Scope: 6 crystals of space group I4/mmm that contain fluorine. Quantities: band gap, volume per atom and density. All were calculated with PBE in SIESTA. The calculations say nothing about whether all these crystals can be made. Some exist only on paper.

| crystal | band gap (eV) | volume per atom (Å³) | density (g/cm³) |
|---|---|---|---|
| Na3ScBr4F2 | 3.41 | 34.402 | 2.28 |
| Cs2AuF4 | 0.00 | 22.608 | 5.65 |
| Na3ScCl4F2 | 4.18 | 29.186 | 1.67 |
| Li3AuF4 | 0.00 | 11.964 | 5.10 |
| Na3ScI4F2 | 2.52 | 43.070 | 2.54 |
| Cs2NaAgF6 | 0.00 | 17.989 | 4.71 |

Moving down the group in Na3ScCl4F2 4.18 eV, Na3ScBr4F2 3.41 eV, Na3ScI4F2 2.52 eV, the band gap decreases every time. The trend is negative. Crystals whose band gap is larger usually show a lower density.